Table of elastic constant C33 and shear modulus for crystals that contain indium

The elastic constant C33 and shear modulus below were calculated for 14 crystals that contain indium with MACE-MPA-0+D3(BJ), using MACE.

```
crystal,structure,C33 (GPa),shear modulus (GPa)
InAgO2,R-3m,293,31.9
YScInN3,P3m1,283,106.0
GaInO3,R3c,235,74.8
ScInO3,R32,230,69.9
In2CdSnO6,P-3m1,220,31.4
Ga2In3As3P2,R3m,120,25.4
AlInSe3,R32,106,20.4
GaInSb2,P3m1,95,21.4
Ga2In2Sb3As,R3m,94,21.4
InTl3CdAs4Se,R3m,73,11.5
AlIn3Bi4,P3m1,67,9.4
In2SbP,P-4m2,65,18.4
GaInCdSe4,I-4,52,18.2
In4SeS3,R3m,52,19.6
```

Of all entries, YScInN3 has the highest shear modulus (106.0 GPa) and AlIn3Bi4 the lowest shear modulus (9.4 GPa). A higher shear modulus tends to go with a higher elastic constant C33. In4SeS3 and InTl3CdAs4Se are an exception. With 19.6 GPa against 11.5 GPa, In4SeS3 has the higher shear modulus, yet its elastic constant C33 of 52 GPa is lower than the 73 GPa of InTl3CdAs4Se. Of the crystals, 4 contain oxygen. Their mean shear modulus is 52.0 GPa, against 27.2 GPa for the others.